Computed electron affinity, ionisation energy and minimum direct gap of films with (10-11) faces

Below are 9 films with (10-11) faces with their electron affinity, ionisation energy and minimum direct gap. All values are calculated: r2SCAN, run in VASP.

```
crystal,crystal structure,film,electron affinity (eV),ionisation energy (eV),minimum direct gap (eV)
C(10-11),R-3,"3.9 Å, H-capped",0.72,4.786,4.777
Ca2SF2(10-11),P-3m1,9.0 Å,0.91,2.371,1.465
MgAl2C2(10-11),P-3m1,10.5 Å,1.77,3.656,2.072
BaCd2P2(10-11),P-3m1,3.4 Å,2.39,4.014,1.621
LuInO3(10-11),R-3,9.2 Å,3.09,5.265,2.313
CaZn2Sb2(10-11),P-3m1,10.2 Å,3.42,4.113,0.972
CaMg2Sb2(10-11),P-3m1,7.1 Å,3.70,5.101,1.454
CaZn2P2(10-11),P-3m1,6.1 Å,3.82,5.044,1.222
TiO2(10-11),P6_222,3.9 Å,4.72,7.801,3.079
```

Crystals with a larger electron affinity mostly have a higher ionisation energy too. Compare MgAl2C2(10-11) and C(10-11). The electron affinity of MgAl2C2(10-11) is larger (1.77 eV against 0.72 eV), but its ionisation energy, 3.656 eV, is lower than that of C(10-11), 4.786 eV. I see one more departure in CaZn2P2(10-11) and LuInO3(10-11). Although CaZn2P2(10-11) has the larger electron affinity at 3.82 eV (LuInO3(10-11): 3.09 eV), the ionisation energy of CaZn2P2(10-11) is lower, at 5.044 eV compared with 5.265 eV for LuInO3(10-11).